What follows is a table of 8 crystals of space group P-6, each given with its minimum optical phonon frequency and elastic constant C11. None of these figures was measured: they come from calculations with MACE-MPA-0, carried out in MACE.

| crystal | min. optical phonon at Γ (cm⁻¹) | C11 (GPa) |
|---|---|---|
| Hf2Ti3CrN6 | 107 | 333 |
| Hf3Co3SiGe2 | 80 | 258 |
| Nb3Co3SiGe2 | 83 | 258 |
| Ti3Co3SiGe2 | 84 | 252 |
| Pd3Pt3Si2Ge | 52 | 251 |
| Zr3Co3SiGe2 | 95 | 242 |
| Ti3Si3N8 | -159 | 165 |
| Zr3Si3N8 | -212 | 107 |

There is a general tendency for the minimum optical phonon frequency to be higher where the elastic constant C11 is higher. The trend fails for Hf3Co3SiGe2 against Zr3Co3SiGe2: Hf3Co3SiGe2 leads in elastic constant C11 (258 GPa against 242 GPa), but its minimum optical phonon frequency is lower (80 cm⁻¹ against 95 cm⁻¹). The minimum optical phonon frequency shows no uniform trend in the series Ti3Co3SiGe2 84 cm⁻¹, Zr3Co3SiGe2 95 cm⁻¹, Hf3Co3SiGe2 80 cm⁻¹, even though only one element descends through its group. Where the table lists a negative phonon frequency, the value is in fact imaginary. The structure in this form is therefore not stable.